Collected here are the static permittivity, maximum zone-centre phonon frequency without LO shift, longitudinal speed of sound and electronic permittivity of 6 crystals of three elements. None of the values is taken from experiment, since each was obtained in a PBEsol calculation with the unnamed code.

| crystal | static relative permittivity | max. phonon at Γ, no LO shift (cm⁻¹) | longitudinal speed of sound (km/s) | electronic relative permittivity |
|---|---|---|---|---|
| Na6CdBr8 (Fm-3m) | 6 | 198.4 | 2.97 | 3.1 |
| Zr3HfO8 (C222) | 15 | 785.2 | 6.48 | 4.4 |
| MgSiN2 (I-42d) | 9 | 866.3 | 9.87 | 4.5 |
| GaInO3 (P6_3/mmc) | 13 | 650.5 | 6.56 | 4.6 |
| SiCN2 (Pmn2_1) | 8 | 1159.5 | 11.10 | 5.7 |
| ZrSi5N8 (R-3m) | 27 | 925.9 | 10.66 | 6.5 |

On the whole, the longitudinal speed of sound is higher where the maximum zone-centre phonon frequency without LO shift is higher, even if not every pair of crystals follows this pattern. One pair that departs from this trend is Zr3HfO8 and GaInO3. Although the maximum zone-centre phonon frequency without LO shift of Zr3HfO8 is higher (785.2 cm⁻¹ compared with 650.5 cm⁻¹), its longitudinal speed of sound of 6.48 km/s is lower than the 6.56 km/s found for GaInO3.